Values of electron affinity, ionisation energy and surface energy are given for 9 films that contain aluminium. All were obtained from PBEsol calculations performed with PySCF.

```
crystal,crystal structure,film,electron affinity (eV),ionisation energy (eV),surface energy (J/m²)
InAlSb2(11-20),R3m,4.5 Å,3.722,4.9,0.43
Al2TeC(11-20),R3m,3.6 Å,3.565,5.0,0.55
AlSb(110),zinc blende,10.9 Å,4.412,4.8,0.62
AlBAs2(11-20),R3m,9.2 Å,4.441,4.8,0.62
Al2InAs3(100),I-4m2,6.2 Å,5.028,5.1,0.74
AlB2Sb2As(11-20),P3m1,3.8 Å,4.013,5.0,0.80
AlP(10-10),wurtzite,16.7 Å,4.006,5.7,0.89
Al2CS(11-20),R3m,6.9 Å,3.963,5.0,1.34
AlN(110),zinc blende,4.6 Å,3.580,5.2,2.52
```

The table shows a tendency for the surface energy to rise with the ionisation energy. Al2InAs3(100) and Al2CS(11-20) are one exception. Al2InAs3(100) has the higher ionisation energy of the two, 5.1 eV compared with 5.0 eV, while its surface energy, 0.74 J/m², is lower than that of Al2CS(11-20), 1.34 J/m². For the 3 crystals that contain antimony, the ionisation energy averages 4.9 eV. The remaining crystals average 5.1 eV.